Computed values of band gaps for crystals that contain gallium

For 7 crystals that contain gallium, the band gaps were calculated with LDA (VWN), using FLEUR, and the results are collected in the following table. All structures used here had been relaxed beforehand, with PBE+D3(BJ). It should be kept in mind that the mean atomic mass depends only on the formula and is not a computed result. With LDA (VWN), the calculated band gaps are usually smaller than the measured ones.

```
crystal            mean atomic mass (u)  band gap (eV)
GaBiTe2Se (R3m)                  122.57            0.0
GaInTe2 (P-6m2)                  109.94            0.0
Ga2Te2Se (R-3m)                   94.72            0.0
GaInSe2 (P-6m2)                   85.62            0.3
Ga3InSe2S2 (P3m1)                 68.26            0.7
GaInS2 (P-6m2)                    62.17            0.8
GaS (P-6m2)                       50.89            1.3
```

For GaInS2 0.8 eV, GaInSe2 0.3 eV, GaInTe2 0.0 eV, the band gap is seen to fall with each step down the group of the element that is varied. The mean atomic mass and the band gap are seen to move in opposite directions in most cases, so that crystals with a higher mean atomic mass tend to show a smaller band gap. The table may be divided into the 3 crystals that contain sulfur and the others. The mean band gap is 0.9 eV in the first group and 0.1 eV in the second.